Density of states near the Fermi level and work function of films with (010) faces

For 15 films with (010) faces I calculated density of states near the Fermi level and work function with PW91. The runs were done in GPAW 26.7.0, and the results are in the table. The input structures are PBE-relaxed.

| crystal | crystal structure | film | DOS within 0.2 eV of the Fermi level (states/eV per atom) | work function (eV) |
|---|---|---|---|---|
| GaAlSb2(010) | Cm | 11.2 Å | 0.30 | 4.3 |
| Ta3CN2(010) | Amm2 | 13.8 Å | 0.36 | 4.5 |
| BaPb(010) | Cmcm | 19.4 Å | 0.39 | 2.1 |
| PtSi(010) | Pnma | 5.5 Å | 0.41 | 4.9 |
| Si3Ge4SnPbC(010) | Cm | 5.8 Å | 0.42 | 4.5 |
| CoCuSi2(010) | Pmn2_1 | 10.4 Å | 0.43 | 4.6 |
| TiAl2(010) | Cmmm | 12.1 Å | 0.48 | 4.3 |
| ZrTiSi2(010) | Pmn2_1 | 20.3 Å | 0.49 | 2.7 |
| TiIrO4(010) | Cmmm | 6.5 Å | 0.65 | 6.3 |
| Ti2TaSi3(010) | – | 13 Å, Ta at the surface | 0.68 | 3.9 |
| ZnCuS2(010) | Pmc2_1 | 19.5 Å | 0.71 | 5.7 |
| TiSi2(010) | Fddd | 4.1 Å | 0.76 | 4.5 |
| ZrHfCo4Si4(010) | C2/m | 3.7 Å | 0.86 | 4.6 |
| TaNbAsP(010) | Imm2 | 5.1 Å | 0.97 | 4.5 |
| Ba2InBi(010) | Amm2 | 10.6 Å | 1.01 | 2.8 |

The highest density of states near the Fermi level in the table belongs to Ba2InBi(010) (1.01 states/eV per atom), the lowest to GaAlSb2(010) (0.30 states/eV per atom). There is no discernible trend of density of states near the Fermi level with work function among these entries.